Calculated values of minimum optical phonon frequency, density of states near the Fermi level, lattice parameter a and maximum zone-centre phonon frequency without LO shift for crystals of the WC type

This brief records the minimum optical phonon frequency, density of states near the Fermi level, lattice parameter a and maximum zone-centre phonon frequency without LO shift calculated for 10 crystals of the WC type. All values came from LDA calculations run in VASP.

| crystal | min. optical phonon at Γ (cm⁻¹) | DOS within 0.2 eV of the Fermi level (states/eV per atom) | a (Å) | max. phonon at Γ, no LO shift (cm⁻¹) |
|---|---|---|---|---|
| CoAg | 105.56 | 1.34 | 2.641 | 245 |
| CuIr | 108.83 | 1.14 | 2.644 | 256 |
| ZrHf | 72.75 | 0.92 | 3.131 | 142 |
| RhW | 145.68 | 0.82 | 2.743 | 188 |
| AgMo | 100.56 | 0.73 | 2.720 | 209 |
| WN | 485.88 | 0.48 | 2.835 | 496 |
| MgZn | 138.93 | 0.30 | 3.001 | 269 |
| AlCu | 180.66 | 0.24 | 2.731 | 322 |
| HfTe | 184.63 | 0.12 | 3.669 | 191 |
| HfS | 320.59 | 0.08 | 3.338 | 330 |

The minimum optical phonon frequency was highest for WN, with 485.88 cm⁻¹, and lowest for ZrHf, with 72.75 cm⁻¹. Where the density of states near the Fermi level was higher, the minimum optical phonon frequency was usually lower. Against this, CoAg had a higher density of states near the Fermi level than ZrHf (1.34 states/eV per atom and 0.92 states/eV per atom), while its minimum optical phonon frequency was higher (105.56 cm⁻¹ and 72.75 cm⁻¹).